# A table of energy above the bulk, layer spacing and mean nearest-neighbour distance for sheets that contain phosphorus

Here, 7 sheets that contain phosphorus are listed with their energy above the bulk, layer spacing and mean nearest-neighbour distance. Each value was computed with PBE+D3(BJ) in GPAW.

| crystal | form | energy above the bulk (J/m²) | layer spacing (Å) | mean nearest-neighbour distance (Å) |
|---|---|---|---|---|
| MoPBr | 3 layers | 1.115 | 6.1917 | 2.4955 |
| AsP | 2 layers | 0.667 | 5.2297 | 2.3072 |
| ZnAl2P2I2 | 2 layers | 0.346 | 6.0276 | 2.4124 |
| Zn2PI | 3 layers | 0.336 | 7.1090 | 2.4050 |
| MnZnPCl | 2 layers | 0.321 | 6.5811 | 2.3555 |
| B4PN3 | 2 layers | 0.313 | 3.5952 | 1.5127 |
| CdHgPCl | 2 layers | 0.263 | 7.0336 | 2.5461 |

The highest energy above the bulk in the table belongs to MoPBr (1.115 J/m²). The lowest energy above the bulk belongs to CdHgPCl (0.263 J/m²). Knowing the layer spacing of a crystal in this table does not help much to guess its energy above the bulk.